# Results for point defects in crystals that contain arsenic: maximum gap near the Fermi level and substitution energy

This section turns to 16 point defects in crystals that contain arsenic, whose maximum gap near the Fermi level and substitution energy were computed with PBEsol as implemented in VASP and are listed in the table that follows.

```
crystal     crystal structure                      defect  max. gap near the Fermi level (eV)  substitution energy (eV)
B3AsP2                   Pmm2  Be-doped, cell of 24 atoms                                0.76                     1.010
BAs               zinc blende  Bi-doped, cell of 54 atoms                                1.00                     2.451
GaAlAs2                  P3m1  Pb-doped, cell of 36 atoms                                0.31                     1.524
NaLiAsPN4                 I-4   O-doped, cell of 32 atoms                                2.12                    -1.730
Ag3AsS3                   R3c   P-doped, cell of 28 atoms                                0.87                    -0.038
Li3AsO4                Pmn2_1   F-doped, cell of 32 atoms                                1.98                     0.367
Ga5As3P2                  R3m  Bi-doped, cell of 40 atoms                                0.37                     1.403
Al8BiAs7                 Pmm2  Ga-doped, cell of 32 atoms                                0.48                     0.280
AlGa5As6                   R3   C-doped, cell of 24 atoms                                0.49                     2.270
GaBAs2                    R3m  Si-doped, cell of 28 atoms                                0.33                     0.853
Ca3AsCl3                Pm-3m  Se-doped, cell of 28 atoms                                1.75                     2.362
Al4SbAs2P                 R3m  Te-doped, cell of 32 atoms                                0.67                     0.021
Ga2AsP                    R3m   S-doped, cell of 32 atoms                                0.57                     0.205
Ga3AlAs4                P-43m  Sn-doped, cell of 32 atoms                                0.46                     1.351
Mg2Si2AsP3                 C2  Te-doped, cell of 32 atoms                                1.02                     1.251
Ga2In2AsP3                R3m  Si-doped, cell of 32 atoms                                0.30                     1.318
```

The highest substitution energy in the table is found for Bi-doped BAs, namely 2.451 eV, and the lowest for O-doped NaLiAsPN4, namely -1.730 eV. In this table, the maximum gap near the Fermi level and the substitution energy do not appear to be related in any clear way.

The defect energies are those of neutral defects, with atoms exchanged with the pure elements.